## Computed maximum gap near the Fermi level, change in volume per atom, substitution energy and distance to the site's neighbours for boron-doped crystals

Calculations with PBEsol, carried out in VASP 6.6.1, provide the maximum gap near the Fermi level, change in volume per atom, substitution energy and distance to the site's neighbours of the 15 boron-doped crystals listed below.

| crystal | crystal structure | defect | max. gap near the Fermi level (eV) | change in volume (%) | substitution energy (eV) | mean distance to neighbours (Å) |
|---|---|---|---|---|---|---|
| Si9Ge | I-4 | B-doped, cell of 30 atoms | 0.346 | -3.131 | 0.7 | 2.0525 |
| CdGeP2 | I-42d | B-doped, cell of 32 atoms | 0.999 | -3.440 | 0.9 | 2.0085 |
| Sc2AlN3 | Cmc2_1 | B-doped, cell of 36 atoms | 1.006 | -0.291 | 1.9 | 1.7677 |
| Zn3Cd2S5 | R3m | B-doped, cell of 30 atoms | 1.009 | -1.782 | 3.2 | 1.9940 |
| Si5SnC6 | Cm | B-doped, cell of 24 atoms | 1.515 | -2.874 | 2.1 | 1.7474 |
| SnSiO4 | Cmmm | B-doped, cell of 24 atoms | 1.702 | 3.041 | 4.4 | 1.9331 |
| SiC | wurtzite | B-doped, cell of 36 atoms | 1.798 | 1.251 | 2.2 | 1.9399 |
| GaN | wurtzite | B-doped, cell of 36 atoms | 2.002 | -3.193 | 0.2 | 1.6539 |
| Ge2SiN4 | I-42d | B-doped, cell of 28 atoms | 2.564 | -3.801 | 0.3 | 1.6038 |
| ZnAlGaS4 | I-4 | B-doped, cell of 35 atoms | 2.751 | -3.183 | 3.2 | 1.9597 |
| Mg2SiGeN4 | P2_1 | B-doped, cell of 32 atoms | 3.095 | -1.997 | 3.7 | 1.6083 |
| GaAl3N4 | P3m1 | B-doped, cell of 32 atoms | 3.228 | -3.595 | 0.2 | 1.6649 |
| TiSiO4 | P321 | B-doped, cell of 36 atoms | 3.280 | -5.392 | 4.2 | 1.4558 |
| C | diamond | B-doped, cell of 32 atoms | 3.846 | 0.939 | 1.1 | 1.5899 |
| SiO2 | P3_121 | B-doped, cell of 27 atoms | 5.492 | -3.727 | 4.2 | 1.4651 |

In general, crystals with a larger distance to the site's neighbours have a smaller maximum gap near the Fermi level, although the relation is not strict. One exception is B-doped ZnAlGaS4, compared with B-doped Si5SnC6. Although the distance to the site's neighbours of B-doped ZnAlGaS4 is larger (1.9597 Å against 1.7474 Å), its maximum gap near the Fermi level (2.751 eV) is larger than that of B-doped Si5SnC6 (1.515 eV). A close match in distance to the site's neighbours does not imply a close match in maximum gap near the Fermi level. The distance to the site's neighbours of B-doped TiSiO4 is 1.4558 Å and that of B-doped SiO2 is 1.4651 Å, while the corresponding maximum gaps near the Fermi level are 3.280 eV and 5.492 eV. The defects are neutral, and their energies refer to atoms exchanged with the pure elements.